The density of states near the Fermi level and volume per atom reported here for 15 crystals of space group P4/mmm that contain palladium are calculated values. They were obtained with GPAW, using PBE.

```
crystal	DOS within 0.2 eV of the Fermi level (states/eV per atom)	volume per atom (Å³)
HgPd	0.29	18.07
MgGa6Pd	0.31	19.06
Mg2ZnPd	0.31	17.01
Zn2PdPt	0.32	14.50
Al4CuPd	0.35	17.09
NaScPd2	0.36	19.26
CdPd5As	0.37	16.60
Zn2FePd	0.48	13.67
Mn2CoPd	0.50	13.52
Fe3Pd2Pt	0.66	13.95
Fe3Co2Pd	0.67	12.38
PdIr	1.29	14.77
V6PdPt	1.30	13.97
MnNi6Pd	1.42	11.77
PdPt	1.91	15.40
```

The volumes per atom and densities of states near the Fermi level in the table are broadly anticorrelated: crystals with a larger volume per atom mostly show a lower density of states near the Fermi level. An exception to this trend is PdPt: its volume per atom is larger than that of Mn2CoPd (15.40 Å³ vs 13.52 Å³), yet its density of states near the Fermi level is higher (1.91 states/eV per atom vs 0.50 states/eV per atom). The tendency is also not followed by PdIr and Zn2FePd. A larger volume per atom is computed for PdIr (14.77 Å³) than for Zn2FePd (13.67 Å³), whereas the density of states near the Fermi level of PdIr, 1.29 states/eV per atom, is higher than that of Zn2FePd, 0.48 states/eV per atom. PBE usually gives volumes slightly larger than measured, and hence densities that are slightly too low.